For 14 crystals that contain lutetium, the formation energy and band gap were calculated with HSE06 using the unnamed plane-wave code, and the table gives the results.

```
crystal      structure  formation energy (eV/atom)  band gap (eV)
LuVO4           I4_1/a                       -3.07          4.332
Lu3MgO           Pm-3m                       -1.14          0.000
LaLuAl2O6       P4/mmm                       -3.33          4.726
Lu2NiO4         I4/mmm                       -2.75          2.865
LuAl2BiO6       P4/mmm                       -2.61          4.266
LuAuO2        P6_3/mmc                       -2.30          3.579
Lu3Si5N9O         Pbcm                       -1.63          4.062
LuScV2O8         I-4m2                       -3.06          4.400
Lu2BiAs         P4/nmm                       -0.88          0.000
LuBiO4          I4_1/a                       -1.98          2.483
LuScNb2O8        I-4m2                       -3.09          5.300
LaLu3Al4O12      Im-3m                       -3.28          4.724
Lu2BiP          P4/nmm                       -0.98          0.000
LuSbO4          I4_1/a                       -2.38          4.318
```

The highest formation energy in the table belongs to Lu2BiAs, at -0.88 eV/atom, and the lowest to LaLuAl2O6, at -3.33 eV/atom. In most pairs, the crystal with the higher formation energy has the smaller band gap. Lu3Si5N9O and Lu2NiO4 run against this tendency: Lu3Si5N9O has the higher formation energy (-1.63 eV/atom against -2.75 eV/atom), yet its band gap is larger, 4.062 eV against 2.865 eV. Averaged over the 4 crystals that contain bismuth, the formation energy is -1.61 eV/atom, against -2.60 eV/atom for the rest. Some of these crystals exist only on paper, and calculations of this kind do not show which can be made.